Data set: maximum atomic spin moment, density of states near the Fermi level and change in volume per atom of point defects in crystals that contain copper

This data set lists the maximum atomic spin moment, density of states near the Fermi level and change in volume per atom of 8 point defects in crystals that contain copper, all calculated with PBEsol in VASP 6.6.1.

```json
[
  {"crystal": "Al2CuO4", "crystal structure": "spinel", "defect": "Au-doped, cell of 28 atoms", "max. spin moment of an atom (μB)": 0.644, "DOS within 0.4 eV of the Fermi level (states/eV per atom)": 0.506, "change in volume (%)": 3.1},
  {"crystal": "Co2CuAg", "crystal structure": "P-6m2", "defect": "25% Au", "max. spin moment of an atom (μB)": 1.731, "DOS within 0.4 eV of the Fermi level (states/eV per atom)": 0.940, "change in volume (%)": 7.4},
  {"crystal": "NiCu8Pt3", "crystal structure": "Pmmm", "defect": "6.25% Co", "max. spin moment of an atom (μB)": 1.879, "DOS within 0.4 eV of the Fermi level (states/eV per atom)": 0.674, "change in volume (%)": -0.2},
  {"crystal": "CoCu2", "crystal structure": "I4/mmm", "defect": "5.56% Fe", "max. spin moment of an atom (μB)": 2.544, "DOS within 0.4 eV of the Fermi level (states/eV per atom)": 0.860, "change in volume (%)": -0.1},
  {"crystal": "Cr4FeCuS8", "crystal structure": "F-43m", "defect": "6.25% P", "max. spin moment of an atom (μB)": 2.783, "DOS within 0.4 eV of the Fermi level (states/eV per atom)": 0.561, "change in volume (%)": -0.3},
  {"crystal": "AlFeCu3Pd3", "crystal structure": "P-4m2", "defect": "8.33% Ga", "max. spin moment of an atom (μB)": 3.072, "DOS within 0.4 eV of the Fermi level (states/eV per atom)": 0.632, "change in volume (%)": 0.8},
  {"crystal": "Mg6GaCu", "crystal structure": "Amm2", "defect": "Mn-doped, cell of 32 atoms", "max. spin moment of an atom (μB)": 3.397, "DOS within 0.4 eV of the Fermi level (states/eV per atom)": 0.376, "change in volume (%)": -1.5},
  {"crystal": "MnCuSb", "crystal structure": "I-4m2", "defect": "Cd-doped, cell of 24 atoms", "max. spin moment of an atom (μB)": 3.816, "DOS within 0.4 eV of the Fermi level (states/eV per atom)": 0.419, "change in volume (%)": -0.7}
]
```

The change in volume per atom is largest for Co2CuAg with 25% Au, with 7.4 %, and smallest for Mn-doped Mg6GaCu, with -1.5 %. The changes in volume per atom and maximum atomic spin moments in the table broadly move in opposite directions, so that a crystal with a larger change in volume per atom usually has a smaller maximum atomic spin moment. One departure from this trend is AlFeCu3Pd3 with 8.33% Ga: its change in volume per atom of 0.8 % is larger than that of NiCu8Pt3 with 6.25% Co (-0.2 %), yet its maximum atomic spin moment, 3.072 μB, is larger than the 1.879 μB of NiCu8Pt3 with 6.25% Co.